# Crystals of space group R3m and their density, mean nearest-neighbour distance and minimum direct gap

Listed here are 13 crystals of space group R3m together with their density, mean nearest-neighbour distance and minimum direct gap. The calculations used rev-vdW-DF2 as implemented in CP2K 2026.2. The column of mean atomic mass is taken from the formulas alone.

```
crystal   density (g/cm³)  mean atomic mass (u)  mean nearest-neighbour distance (Å)  minimum direct gap (eV)
AgCSN                 3.1                    41                                 1.55                    2.519
AlBN2                 3.3                    16                                 1.65                    4.057
InBN2                 5.9                    38                                 1.75                    0.333
ScGaO3                4.6                    33                                 2.04                    1.914
ScZnInO4              5.3                    41                                 2.05                    1.691
HfTiC2                7.2                    63                                 2.07                    0.310
GaBP2                 3.7                    36                                 2.08                    1.166
PtSO                  7.9                    81                                 2.22                    1.260
Si3Ge7                4.3                    59                                 2.44                    0.309
WMoSe2S2              7.2                    84                                 2.46                    1.460
ZnCdSe2               5.3                    84                                 2.54                    0.468
MoTeS                 6.5                    85                                 2.54                    1.310
SnSeS                 4.9                    77                                 2.67                    0.493
```

Crystals with a larger mean nearest-neighbour distance mostly have a higher mean atomic mass as well. The trend does not hold for ScGaO3 and AgCSN. Although the mean nearest-neighbour distance of ScGaO3 is larger (2.04 Å versus 1.55 Å), its mean atomic mass is lower (33 u versus 41 u). ScGaO3 and HfTiC2 have nearly the same mean nearest-neighbour distance, 2.04 Å and 2.07 Å, but clearly different mean atomic masses, 33 u and 63 u. The largest mean nearest-neighbour distance in the table belongs to SnSeS, at 2.67 Å, and the smallest to AgCSN, at 1.55 Å.